## Calculated Poisson's ratio, minimum optical phonon frequency and elastic constant C44 of crystals that contain cadmium

Calculated values of Poisson's ratio, minimum optical phonon frequency and elastic constant C44 are given below for 14 crystals that contain cadmium. All calculations used PBEsol and were run in GPAW 26.7.0.

```
crystal,structure,Poisson's ratio,min. optical phonon at Γ (cm⁻¹),C44 (GPa)
MgCdSe2,P-4m2,0.363,56,21.92
Li2MgCd,F-43m,0.280,161,31.99
CsCdI3,cubic perovskite,0.302,11,8.67
CdO,wurtzite,0.427,54,17.68
Li2InCd,F-43m,0.259,124,45.65
MgZnCd2Te4,P3m1,0.337,25,11.98
Zn3CdO4,P-43m,0.393,94,48.50
CdCuAgSiSe4,I-4,0.360,32,26.83
Li2CdPt,F-43m,0.403,134,40.73
ZrCdN2,R-3m,0.347,72,24.77
Cd3HgSe4,P-43m,0.368,28,22.27
MgCdTe2,P-4m2,0.352,41,17.71
LiCdAuSn,F-43m,0.430,90,31.66
KCdP,P4/nmm,0.252,90,15.17
```

Crystals whose elastic constant C44 is higher mostly show a higher minimum optical phonon frequency as well. This does not hold for every pair. CdCuAgSiSe4 has the higher elastic constant C44 (26.83 GPa against 15.17 GPa for KCdP), yet its minimum optical phonon frequency is lower: 32 cm⁻¹ against 90 cm⁻¹. Another exception concerns Zn3CdO4 and Li2MgCd. Although Zn3CdO4 has the higher elastic constant C44 of the two, 48.50 GPa as opposed to 31.99 GPa, its minimum optical phonon frequency of 94 cm⁻¹ is lower than the 161 cm⁻¹ found for Li2MgCd. Li2MgCd and LiCdAuSn have nearly the same elastic constant C44 (31.99 GPa and 31.66 GPa) but clearly different minimum optical phonon frequencies (161 cm⁻¹ and 90 cm⁻¹). For the 4 entries that contain lithium, the mean minimum optical phonon frequency is 127 cm⁻¹. The remaining entries have a mean of 50 cm⁻¹. Of the crystals listed, Li2MgCd has the highest minimum optical phonon frequency (161 cm⁻¹) and CsCdI3 the lowest (11 cm⁻¹).